Volume per atom and formation energy across crystals that contain strontium

What follows is a table of 10 crystals that contain strontium. The volume per atom and formation energy in it were calculated at the PBEsol level with VASP 6.6.1.

| crystal | structure | volume per atom (Å³) | formation energy (eV/atom) |
|---|---|---|---|
| Sr3ZrTiRuO9 | P3m1 | 12.6 | -2.867 |
| SrTiSnPbO6 | Pmmm | 12.7 | -2.359 |
| BaSrTiPbO6 | F-43m | 13.7 | -2.488 |
| SrTaPbBiO6 | Amm2 | 16.6 | -2.096 |
| SrC2 | C2/m | 18.8 | 0.080 |
| Ba3Sr3Co2N6 | P-6 | 20.0 | -0.558 |
| BaSrZr2S6 | P-6m2 | 24.0 | -1.751 |
| SrAlPt | P-6m2 | 24.2 | -0.755 |
| Sr2InCdHg4 | R-3m | 25.3 | -0.450 |
| SrHfBi4Sb2 | P-4m2 | 28.2 | -0.215 |

Looking down the columns, crystals with a larger volume per atom usually also show a higher formation energy. Compare SrAlPt with SrC2. Although SrAlPt has the larger volume per atom, 24.2 Å³ against 18.8 Å³, its formation energy of -0.755 eV/atom is lower than that of SrC2, 0.080 eV/atom.

If you sort by formation energy, SrC2 comes out on top with 0.080 eV/atom and Sr3ZrTiRuO9 at the bottom with -2.867 eV/atom. Splitting the table helps here: 4 crystals contain oxygen, with a mean formation energy of -2.453 eV/atom, while the others average -0.608 eV/atom.